### Table of work function and density of states near the Fermi level for sheets that contain selenium

The table below lists the work function and density of states near the Fermi level of 10 sheets that contain selenium. I calculated all values with LDA in PySCF. All structures come from an earlier relaxation with PBE+D3(BJ).

```
crystal,form,work function (eV),DOS within 0.2 eV of the Fermi level (states/eV per atom)
NbSe2,"turned 180°, Se over Nb",5.80,0.884
TaSe2,2 layers,5.50,0.787
Mo3Se4,2 layers,4.77,0.565
TaWSe4,single layer,5.41,0.536
ReMoSe2S2,single layer,4.35,0.466
NbMoSe2S2,single layer,5.83,0.433
HfNbSe4,2 layers,5.19,0.422
TaSnSe4,2 layers,5.48,0.380
HfTaSe4,2 layers,4.97,0.348
GeSe2,"turned 180°, Se over Se",5.80,0.325
```

In this table I see no clear relation between the work function and the density of states near the Fermi level. The highest density of states near the Fermi level in the table belongs to NbSe2, at 0.884 states/eV per atom, and the lowest to GeSe2, at 0.325 states/eV per atom.